For 10 tungsten-doped crystals we have calculated the gap between filled and empty levels, substitution energy and change in volume per atom with r2SCAN+rVV10, using the unnamed plane-wave code, and the results are collected in the following table.

| crystal | crystal structure | defect | gap between filled and empty levels (eV) | substitution energy (eV) | change in volume (%) |
|---|---|---|---|---|---|
| ZrS2 | CdI2 type | W-doped, cell of 27 atoms | 0.000 | 4.498 | -2.34 |
| GeBi2Te4 | R-3m | W-doped, cell of 28 atoms | 0.386 | 2.051 | -1.63 |
| SrTiO3 | I4/mcm | W-doped, cell of 40 atoms | 0.000 | 9.169 | -1.14 |
| ZnSnP2 | I-42d | W-doped, cell of 32 atoms | 0.383 | 1.825 | -1.13 |
| Sb2S3 | Pnma | W-doped, cell of 40 atoms | 0.368 | 1.115 | -0.86 |
| InCuSe2 | I-42d | W-doped, cell of 40 atoms | 0.000 | 3.333 | -0.84 |
| Mo3Se4 | R-3 | W-doped, cell of 28 atoms | 0.023 | 0.450 | -0.16 |
| MoS2 | P6_3/mmc | W-doped, +0.75% biaxial strain in the (0001) plane, cell of 24 atoms | 1.007 | 0.206 | 0.06 |
| SiC | P6_3mc | W-doped, cell of 32 atoms | 0.267 | 4.752 | 2.53 |
| CoSi | P2_13 | W-doped, cell of 32 atoms | 0.000 | 2.478 | 3.20 |

The 3 crystals that contain sulfur have a mean gap between filled and empty levels of 0.458 eV, the others one of 0.151 eV. Crystals with a larger gap between filled and empty levels tend to have a lower substitution energy, though the rule is not without exceptions. Compare W-doped GeBi2Te4 with W-doped Mo3Se4. The gap between filled and empty levels is 0.386 eV for W-doped GeBi2Te4 and 0.023 eV for W-doped Mo3Se4, so that of W-doped GeBi2Te4 is larger. Even so, the substitution energy of W-doped GeBi2Te4, 2.051 eV, is higher than that of W-doped Mo3Se4, 0.450 eV. All defects considered here are neutral. Their energies refer to exchange of atoms with the pure elements.